Calculations with HSE03 in VASP 6.6.1 provide the electron affinity, minimum direct gap and ionisation energy of the 9 single layers compiled below. Before these calculations, all structures were relaxed with PBE.

\begin{tabular}{lrrr}
\hline
crystal & electron affinity (eV) & minimum direct gap (eV) & ionisation energy (eV) \\
\hline
HfO2 & 2.618 & 6.46 & 8.9 \\
HfSn3SeS7 & 5.772 & 1.28 & 7.1 \\
HfSe2 & 4.851 & 2.10 & 6.0 \\
CaCdH4O4 & 1.518 & 4.13 & 5.6 \\
CaZnH4O4 & 1.337 & 4.18 & 5.5 \\
GaBi2SbTe6 & 4.709 & 0.95 & 5.3 \\
CaHgH4O4 & 2.261 & 3.08 & 5.3 \\
Ge2SeS & 3.205 & 1.86 & 4.9 \\
Sn2SeS & 3.177 & 1.59 & 4.7 \\
\hline
\end{tabular}

Across the table, electron affinity and minimum direct gap tend to run in opposite directions: crystals with a larger electron affinity mostly have a smaller minimum direct gap. HfO2 and CaCdH4O4 depart from this tendency. HfO2 has the larger electron affinity (2.618 eV against 1.518 eV), yet its minimum direct gap (6.46 eV) is larger than that of CaCdH4O4 (4.13 eV). For the 4 crystals that contain oxygen, the minimum direct gap averages 4.46 eV. The other crystals average 1.56 eV. The minimum direct gap of HfO2, 6.46 eV, is the largest minimum direct gap in the set. At the other end lies GaBi2SbTe6, with 0.95 eV.